## Table of volume per atom, transverse speed of sound, Young's modulus and static permittivity for crystals of space group R3

We list 9 crystals of space group R3 in the table below. Each row shows the volume per atom, transverse speed of sound, Young's modulus and static permittivity of one crystal. These values were computed with PBEsol in the unnamed plane-wave code.

| crystal | volume per atom (Å³) | transverse speed of sound (km/s) | Young's modulus (GPa) | static relative permittivity |
|---|---|---|---|---|
| HfZn2SnO6 | 11.44 | 2.40 | 121 | 18 |
| Y3InO6 | 13.91 | 3.25 | 159 | 15 |
| MgTiZnSnO6 | 10.85 | 3.36 | 161 | 18 |
| AlIn3O6 | 11.54 | 3.38 | 202 | 13 |
| MgSc2HfO6 | 11.48 | 3.78 | 209 | 18 |
| Sc2AlInO6 | 11.03 | 4.07 | 214 | 16 |
| Zn4SiGe3O12 | 9.27 | 4.25 | 290 | 19 |
| Si13Sn | 20.86 | 4.56 | 141 | 14 |
| Si13Ge | 20.21 | 4.87 | 150 | 14 |

Zn4SiGe3O12 has the highest static permittivity in the table, at 19. AlIn3O6 has the lowest, at 13. The table shows a tendency. The static permittivity mostly falls as the volume per atom grows. MgSc2HfO6 and Sc2AlInO6 form an exception. MgSc2HfO6 has the larger volume per atom of the two, with 11.48 Å³ against 11.03 Å³. Its static permittivity, however, is higher, with 18 against 16. Consider the 3 crystals that contain zinc. Their static permittivity has a mean of 18. The other crystals have a mean static permittivity of 15. AlIn3O6 has a volume per atom of 11.54 Å³, close to the 11.48 Å³ of MgSc2HfO6. Its static permittivity of 13 is clearly apart from the 18 of MgSc2HfO6.